# Table: surface energy and work function for films with (11-20) faces

All values below come from PBE calculations in GPAW 26.7.0 and give the surface energy and work function of 10 films with (11-20) faces.

| crystal | crystal structure | film | surface energy (J/m²) | work function (eV) |
|---|---|---|---|---|
| GaSe(11-20) | NiAs type | 5.8 Å | 0.361 | 5.027 |
| PtTe2(11-20) | CdI2 type | 4.1 Å | 0.483 | 4.227 |
| LuSi2(11-20) | P6/mmm | 6.1 Å | 0.618 | 4.082 |
| YGa2(11-20) | P6/mmm | 6.4 Å | 1.171 | 4.194 |
| Al3Ir(11-20) | P6_3/mmc | 10.7 Å | 1.211 | 4.509 |
| TiAlCu(11-20) | P3m1 | 4.2 Å | 1.439 | 4.046 |
| Nb2CN(11-20) | P3m1 | 6.6 Å | 1.440 | 3.744 |
| TiTaAlC(11-20) | P6_3mc | 4.6 Å | 2.614 | 3.773 |
| HfNbCN(11-20) | R3m | 9.6 Å | 2.767 | 3.331 |
| Mo2C(11-20) | P-3m1 | 4.6 Å | 2.991 | 3.971 |

The work function is largest for GaSe(11-20), at 5.027 eV, and smallest for HfNbCN(11-20), at 3.331 eV. Crystals with a higher surface energy tend to have a smaller work function. Exceptions exist, among them Al3Ir(11-20) and LuSi2(11-20). The surface energy of Al3Ir(11-20) is higher (1.211 J/m² versus 0.618 J/m²), while its work function is larger (4.509 eV versus 4.082 eV).